### Values of ionisation energy and minimum direct gap in films that contain gallium

For 12 films that contain gallium, we calculated the ionisation energy and minimum direct gap with PBEsol+D3(BJ), using GPAW. The results are collected in the table below. All structures were taken from an earlier relaxation with r2SCAN.

```
crystal,crystal structure,film,ionisation energy (eV),minimum direct gap (eV)
Ga2InSb3(100),I-4m2,8.8 Å,4.5,0.5
Ga5As3P2(100),Imm2,5.9 Å,5.2,0.6
GaInSbP(11-20),P3m1,6.3 Å,5.0,0.7
GaSb(110),zinc blende,10.8 Å,4.4,0.8
AlGaInAs3(10-10),P6_3mc,10.6 Å,4.9,0.8
Ga6As5P(010),Cm,11.9 Å,5.0,1.2
Al3GaIn2As3P3(010),Cm,18.2 Å,5.2,1.3
Ga2AsN(100),Pmn2_1,7.1 Å,5.3,1.4
Ga2AsP(11-20),R3m,11.8 Å,5.1,1.4
Ga5As4P(100),Imm2,4.0 Å,5.3,1.7
AlGa2As2P(010),Cm,4.0 Å,5.5,1.9
Al2GaAs2P(11-20),P3m1,4.0 Å,5.7,2.0
```

The minimum direct gap ranges from 0.5 eV for Ga2InSb3(100) to 2.0 eV for Al2GaAs2P(11-20). Crystals with a larger minimum direct gap mostly show a higher ionisation energy too, although not every pair need follow this. The trend does not hold for Ga6As5P(010) and Ga5As3P2(100). Although the minimum direct gap of Ga6As5P(010) is larger (1.2 eV versus 0.6 eV), its ionisation energy (5.0 eV) is lower than that of Ga5As3P2(100) (5.2 eV). The 3 crystals that contain antimony have a mean minimum direct gap of 0.7 eV, compared with 1.4 eV for the rest.